We calculated the change in volume per atom and distance to the site's neighbours of 12 point defects in crystals that contain titanium with PBE, using VASP 6.6.1. The results are listed below.

| crystal | crystal structure | defect | change in volume (%) | mean distance to neighbours (Å) |
|---|---|---|---|---|
| Ti4AlN3 | P6_3/mmc | 16.7% Ge | -0.31 | 2.8949 |
| Ti3Ir | Pm-3n | Ni-doped, cell of 32 atoms | -0.46 | 2.7888 |
| TiNbCo4 | F-43m | Mo-doped, cell of 24 atoms | -0.66 | 2.7747 |
| Hf2TiMoSi4 | Pm | Sn-doped, cell of 32 atoms | 2.37 | 2.7710 |
| TiAs | P6_3/mmc | Sb-doped, cell of 32 atoms | 1.69 | 2.7143 |
| TiRu | CsCl type | 25% W | 0.95 | 2.6755 |
| HfTi2N3 | P-3m1 | Se-doped, cell of 24 atoms | 6.15 | 2.4641 |
| ZrTiPb2O6 | I4mm | 25% Bi | -0.36 | 2.3812 |
| ZrHf2Ti2N5 | I4/mmm | 10% O | -0.01 | 2.2665 |
| ZrTiO4 | I-4m2 | Nb-doped, cell of 30 atoms | 1.45 | 2.0099 |
| TiH2 | fluorite | N-doped, cell of 24 atoms | 3.75 | 1.9193 |
| Ti2Si3C5 | R3m | 16.7% P | -0.64 | 1.8856 |

Of all entries, Ti4AlN3 with 16.7% Ge has the largest distance to the site's neighbours (2.8949 Å) and Ti2Si3C5 with 16.7% P the smallest distance to the site's neighbours (1.8856 Å). In this table the distance to the site's neighbours and the change in volume per atom show no clear relation. The 3 crystals that contain zirconium have a mean distance to the site's neighbours of 2.2192 Å, the others a mean of 2.5431 Å.